This table covers 10 point defects in crystals that contain cobalt. The columns give defect formation energy and maximum shift of a host atom, calculated with MACE-MPA-0 in MACE 0.3.16.

```
crystal    crystal structure                                              defect  defect formation energy (eV)  max. shift of a host atom (Å)
CoIrSi2                 P2_1                 Si-on-Co antisite, cell of 32 atoms                         2.932                          0.260
ZnCo2S4               spinel                  S-on-Co antisite, cell of 28 atoms                         2.736                          0.100
Co2NiS4               spinel                  S-on-Ni antisite, cell of 28 atoms                         2.459                          0.242
AlCo                   P2_13                 Co-on-Al antisite, cell of 32 atoms                         2.446                          0.077
CoSbS                  P2_13                        Sb vacancy, cell of 23 atoms                         2.363                          0.201
Co2Sb                 P4/nmm                        Sb vacancy, cell of 23 atoms                         2.362                          0.118
HfCoNiSi2              I-4m2                 Si-on-Ni antisite, cell of 25 atoms                         1.650                          0.132
Al4CoRu                 R-3m  Co-on-Al antisite (10-fold site), cell of 24 atoms                         0.921                          0.235
Al4CoCu               P4/mmm                        Cu vacancy, cell of 23 atoms                         0.615                          0.090
CoAu3             Cu3Au type                    B interstitial, cell of 33 atoms                         0.370                          0.170
```

In this table, the defect formation energy does not follow the maximum shift of a host atom in any clear way. The defect formation energy is highest for the Si-on-Co antisite in CoIrSi2 (2.932 eV) and lowest for the B interstitial in CoAu3 (0.370 eV). The mean defect formation energy is 2.519 eV for the 3 crystals that contain sulfur. It is 1.614 eV for the rest.

All defects are neutral. Energies refer to exchange of atoms with the pure elements.